### Films that contain silver: mean nearest-neighbour distance and surface energy

Below are 14 films that contain silver. For each, the mean nearest-neighbour distance and surface energy are given. The values come from PET-MAD-S 1.6 calculations in UPET 0.3.1.

```
crystal       crystal structure    film  mean nearest-neighbour distance (Å)  surface energy (J/m²)
AgCl(001)             rock salt  10.9 Å                                 2.71                  0.206
LiAgF4(001)              P2_1/c   4.0 Å                                 1.88                  0.309
GaAgSe2(110)              I-42d   8.6 Å                                 2.43                  0.353
AgF(001)              rock salt  12.2 Å                                 2.45                  0.381
InAg(11-20)                P3m1   4.9 Å                                 2.78                  0.586
In4CuAg(100)               I422  10.1 Å                                 2.74                  0.592
In2Ag(101)               I4/mcm   4.4 Å                                 2.85                  0.608
Ag3Sn(100)                 Pmmn   7.2 Å                                 2.92                  0.720
Ag2PdSn(100)             Pmn2_1   9.4 Å                                 2.80                  0.857
Ag3Au(111)           Cu3Au type   9.4 Å                                 2.90                  0.928
AgAu4(001)                 C2/m  12.3 Å                                 2.83                  1.005
Ag3Pd(11-20)              P-6m2   5.6 Å                                 2.76                  1.252
Th2Ag(101)               I4/mcm   6.8 Å                                 3.06                  1.293
ScAg(110)             CsCl type  14.4 Å                                 2.89                  1.295
```

- The mean nearest-neighbour distance is largest for Th2Ag(101), 3.06 Å, and smallest for LiAgF4(001), 1.88 Å.
- As a rule, the mean nearest-neighbour distance is larger where the surface energy is higher. The rule is not strict.
- Not every pair fits. For Ag3Pd(11-20) the surface energy is 1.252 J/m² and the mean nearest-neighbour distance is 2.76 Å. For In2Ag(101) they are 0.608 J/m² and 2.85 Å. The mean nearest-neighbour distance of Ag3Pd(11-20) is smaller, although its surface energy is higher.